The following minimum direct gap, electron affinity and ionisation energy of 18 films that contain tin were calculated with SIESTA at the PBE level. All crystal structures are those relaxed with PBEsol before the present runs.

| crystal | crystal structure | film | minimum direct gap (eV) | electron affinity (eV) | ionisation energy (eV) |
|---|---|---|---|---|---|
| GeSn(110) | zinc blende | 8.6 Å, H-capped | 0.9 | 3.53 | 4.403 |
| SnF2(001) | P2_12_12_1 | 16.5 Å | 4.1 | 2.01 | 5.518 |
| Ti2SnBrN3(110) | P4/mmm | 4.3 Å | 0.4 | 4.57 | 4.952 |
| LiInSn(110) | half-Heusler | 4.7 Å | 0.7 | 3.12 | 3.502 |
| La2CdSnO6(001) | P2_1/c | 9.0 Å | 2.0 | 3.44 | 5.457 |
| GeSn2C(11-20) | R3m | 5.8 Å | 0.4 | 4.01 | 4.211 |
| CdSnO3(11-20) | R-3 | 8.2 Å | 1.2 | 5.55 | 6.779 |
| GeSnO4(100) | Pmn2_1 | 7.7 Å | 0.4 | 6.08 | 6.444 |
| SiGeSn(100) | C2/m | 12.4 Å, H-capped | 0.5 | 3.85 | 4.239 |
| SiSn(001) | Pmma | 12.1 Å, H-capped | 0.3 | 3.94 | 4.284 |
| Si3GeSnC3(11-20) | R3m | 6.7 Å | 0.5 | 4.20 | 4.433 |
| Mg2ZnSnO4(110) | I4mm | 6.5 Å | 2.2 | 2.34 | 4.238 |
| SnSO(001) | P2_13 | 8.6 Å | 0.7 | 5.17 | 5.883 |
| SnSiO4(010) | Cmmm | 12.9 Å | 1.5 | 5.74 | 7.223 |
| SrMoSnO6(11-20) | P312 | 10.7 Å | 1.5 | 5.23 | 6.724 |
| SnGeSiC(11-20) | R3m | 3.7 Å | 1.0 | 3.94 | 4.776 |
| ZnSnO3(001) | C2/m | 15.1 Å | 1.8 | 5.78 | 7.534 |
| Si2GeSn(11-20) | R3m | 10.2 Å, H-capped | 1.0 | 3.42 | 4.414 |

Among these crystals, the highest ionisation energy belongs to ZnSnO3(001) and the lowest ionisation energy to LiInSn(110). A higher ionisation energy generally goes with a larger electron affinity across these crystals. SnF2(001) and GeSn2C(11-20) go against this tendency: SnF2(001) has the higher ionisation energy (5.518 eV against 4.211 eV), yet its electron affinity is smaller (2.01 eV against 4.01 eV). A close ionisation energy, 4.211 eV against 4.238 eV, does not give GeSn2C(11-20) and Mg2ZnSnO4(110) a close electron affinity, which is 4.01 eV against 2.34 eV.